### A table of mean nearest-neighbour distance, bulk modulus and formation energy for crystals of space group Pm-3m

Below are 10 crystals of space group Pm-3m. For each one the table gives the mean nearest-neighbour distance, bulk modulus and formation energy, as calculated with PBEsol in the unnamed plane-wave code.

| crystal | mean nearest-neighbour distance (Å) | bulk modulus (GPa) | formation energy (eV/atom) |
|---|---|---|---|
| TiTa3C4 | 2.2039 | 329 | -0.794 |
| Ni3PdSi8 | 2.3613 | 151 | -0.396 |
| Sr3MgO | 2.8360 | 34 | -1.094 |
| Ni3RuSi8 | 2.3474 | 171 | -0.469 |
| Hf3InN4 | 2.2797 | 238 | -1.228 |
| Y4O | 2.6419 | 66 | -1.145 |
| SrPb3O4 | 2.5821 | 99 | -1.446 |
| Ce3ZrO8 | 2.2607 | 206 | -3.465 |
| ZrW3N4 | 2.1808 | 354 | -0.410 |
| MgHf3N4 | 2.2332 | 259 | -1.766 |

Crystals with a larger mean nearest-neighbour distance tend to have a lower bulk modulus, though there are exceptions. Counterexample: Hf3InN4, mean nearest-neighbour distance 2.2797 Å, bulk modulus 238 GPa, against Ce3ZrO8, mean nearest-neighbour distance 2.2607 Å, bulk modulus 206 GPa. The mean nearest-neighbour distance is larger for Hf3InN4, the bulk modulus higher.